The values below were calculated, not measured. They cover formation energy, transverse speed of sound and volume per atom for 10 crystals that contain silicon and were obtained with MACE-MPA-0 in MACE 0.3.16.

```
crystal	formation energy (eV/atom)	transverse speed of sound (km/s)	volume per atom (Å³)
Mg2SiGeN4 (Pc)	-0.938	5.0	11.52
SiAsPO7 (P2_1)	-2.009	4.6	10.55
Ti2SiGe (Pmn2_1)	-0.663	3.8	15.37
Fe2SiGe (P2_1)	-0.282	3.7	11.72
Mo6SiAs (Pm-3)	-0.159	2.8	15.12
Ni3IrSi8 (Cmmm)	-0.390	2.7	14.00
Co2PdRuSi8 (P2/m)	-0.368	2.6	14.26
TaNbSiC (R3m)	-0.463	2.4	14.27
PtIrSiGe (Pmn2_1)	-0.570	2.4	15.54
NiPd3Si8 (Pmmm)	-0.215	1.9	15.69
```

Where the volume per atom was larger, the transverse speed of sound was mostly lower. The comparison of Ti2SiGe with Ni3IrSi8 ran the other way. With 15.37 Å³ against 14.00 Å³, Ti2SiGe had the larger volume per atom, yet its transverse speed of sound of 3.8 km/s was higher than the 2.7 km/s of Ni3IrSi8. In volume per atom, the table spanned 10.55 Å³ (SiAsPO7) to 15.69 Å³ (NiPd3Si8). A similar volume per atom (15.37 Å³ for Ti2SiGe, 15.54 Å³ for PtIrSiGe) did not mean a similar transverse speed of sound, which came out as 3.8 km/s and 2.4 km/s.

The calculations did not settle whether all of these crystals can be made, and some have never been made.